## Point defects in crystals that contain silicon: calculated distance to the site's neighbours and change in volume per atom

The table lists the distance to the site's neighbours and change in volume per atom of 8 point defects in crystals that contain silicon. All values were calculated with rVV10 in the unnamed plane-wave code.

| crystal | crystal structure | defect | mean distance to neighbours (Å) | change in volume (%) |
|---|---|---|---|---|
| SiBi4Te7 | P-3m1 | 25% Pb | 3.2491 | -1.160 |
| SiTe2 | CdI2 type | Bi-doped, cell of 54 atoms | 2.9309 | -0.218 |
| MgSiTe3 | R3m | Al-doped, cell of 35 atoms | 2.8399 | 0.160 |
| NiSi2 | fluorite | Mo-doped, cell of 48 atoms | 2.4812 | 1.487 |
| SiS2 | CdI2 type | 4.17% Nb | 2.4798 | 1.070 |
| SiSnS4 | P-4m2 | Br-doped, cell of 24 atoms | 2.4778 | 2.653 |
| InSiTe3 | P-31m | P-doped, cell of 30 atoms | 2.2435 | -2.105 |
| CuSiO3 | Pmma | 12.5% Al | 1.7819 | -0.445 |

The change in volume per atom of Br-doped SiSnS4 is 2.653 %, the largest in the table. The change in volume per atom of P-doped InSiTe3 is -2.105 %, the smallest. In this table, the distance to the site's neighbours and the change in volume per atom show no clear relation. The change in volume per atom averages -0.831 % over the 4 crystals that contain tellurium. Over the rest it averages 1.191 %.